Listed below are 8 crystals that contain yttrium together with their band gap, mean nearest-neighbour distance and effective hole mass, as obtained from calculations with LDA in SIESTA.

| crystal | structure | band gap (eV) | mean nearest-neighbour distance (Å) | hole mass (mₑ) |
|---|---|---|---|---|
| Y2Ni2SiTe | R3m | 0.414 | 2.5479 | 0.4 |
| YGaN2 | P-4m2 | 0.434 | 2.0549 | 1.3 |
| YGa2N3 | I-4m2 | 1.169 | 2.0114 | 0.9 |
| Y2Mg3As4 | P-43m | 1.231 | 2.7053 | 0.4 |
| Y2AlInN4 | P3m1 | 1.262 | 2.0747 | 1.8 |
| YBi3Cl12 | Im-3m | 1.978 | 2.6296 | 0.2 |
| YNbO4 | P2_1/c | 2.091 | 1.9965 | 4.2 |
| YNbO4 | Cmmm | 2.179 | 2.0096 | 2.0 |

- The crystals Y2Mg3As4 and YNbO4 (P2_1/c) mark the two ends of the range in mean nearest-neighbour distance, with 2.7053 Å and 1.9965 Å, respectively.
- The data suggest an inverse link between effective hole mass and mean nearest-neighbour distance, in the sense that a smaller mean nearest-neighbour distance is mostly found together with a larger effective hole mass.
- The trend does not hold for all pairs. The effective hole mass of Y2AlInN4 is larger than that of YGa2N3 (1.8 mₑ against 0.9 mₑ), but its mean nearest-neighbour distance is larger (2.0747 Å against 2.0114 Å).